**A comparison of crystals of space group I4/mmm that contain gold by Fermi velocity and lattice parameter a**

My calculations with AM05 in VASP gave the Fermi velocity and lattice parameter a of the 9 crystals of space group I4/mmm that contain gold shown in the table.

```
crystal  mean Fermi velocity (×10⁵ m/s)  a (Å)
AuPd3                               2.5  3.918
AuPt3                               3.2  3.957
MnAu2                               7.9  3.329
Au2Pd                               9.2  3.358
Cu3Au                              10.3  3.714
InAu2                              11.2  3.636
AlAu2                              11.6  3.323
AgAu2                              11.9  3.372
Ag3Au                              12.9  4.053
```

For these crystals, knowing the Fermi velocity does not tell me much about the lattice parameter a.